For 12 crystals of two elements, densities were computed using r2SCAN+D4 in VASP, and the results are collected below. Mean atomic mass follows from the chemical formula alone and is given for comparison.

| crystal | structure | mean atomic mass (u) | density (g/cm³) |
|---|---|---|---|
| LiF | rock salt | 12.97 | 2.8 |
| AlN | rock salt | 20.49 | 4.2 |
| TiSi | Cmmm | 37.98 | 4.3 |
| CdSe | wurtzite | 95.69 | 5.6 |
| CdS | rock salt | 72.23 | 6.0 |
| NiO | rock salt | 37.35 | 6.8 |
| SnO2 | Pnnm | 50.24 | 6.9 |
| TcN2 | fluorite | 41.67 | 7.4 |
| NdN | rock salt | 79.12 | 7.9 |
| PtSe | zinc blende | 137.03 | 10.2 |
| NbRu | P4/mmm | 96.99 | 10.2 |
| Ta2N | CdI2 type | 125.30 | 15.6 |

- Broadly, where the mean atomic mass is higher, the density is higher too.
- CdSe and TcN2 go against this: CdSe has the higher mean atomic mass (95.69 u against 41.67 u), yet its density is lower, 5.6 g/cm³ against 7.4 g/cm³.
- More room per atom (28.6 Å³ against 9.4 Å³) makes CdSe less dense than TcN2, even though its atoms are heavier. That follows from density being mean atomic mass divided by volume per atom.
- Between LiF (2.8 g/cm³) and Ta2N (15.6 g/cm³) lies the whole spread of density in this table.